Density, effective electron mass and effective hole mass of crystals of space group Immm

For 7 crystals of space group Immm, we calculated the density, effective electron mass and effective hole mass with PBE in GPAW 26.7.0, and the results are collected in the table below.

| crystal | density (g/cm³) | electron mass (mₑ) | hole mass (mₑ) |
|---|---|---|---|
| Y2TaNbO8 | 5.97 | 1.1 | 2.39 |
| ZrHf2Si4SnO16 | 6.20 | 0.6 | 1.66 |
| Si3SnO8 | 4.97 | 0.3 | 1.40 |
| TiSn3O8 | 6.11 | 0.3 | 1.63 |
| HfGe3O8 | 6.82 | 0.2 | 1.60 |
| SiSn3O8 | 6.24 | 0.2 | 1.45 |
| YIn2N3 | 7.36 | 0.1 | 0.46 |

At 7.36 g/cm³, the density of YIn2N3 is the highest in the table. That of Si3SnO8, 4.97 g/cm³, is the lowest. With few exceptions, the density is lower where the effective electron mass is larger. For ZrHf2Si4SnO16 and Si3SnO8, the trend does not hold: the effective electron mass is 0.6 mₑ for ZrHf2Si4SnO16 and 0.3 mₑ for Si3SnO8, whereas the density is 6.20 g/cm³ and 4.97 g/cm³, respectively, so the density of ZrHf2Si4SnO16 is higher. The 4 crystals that contain tin have a mean density of 5.88 g/cm³, compared with 6.72 g/cm³ for the rest.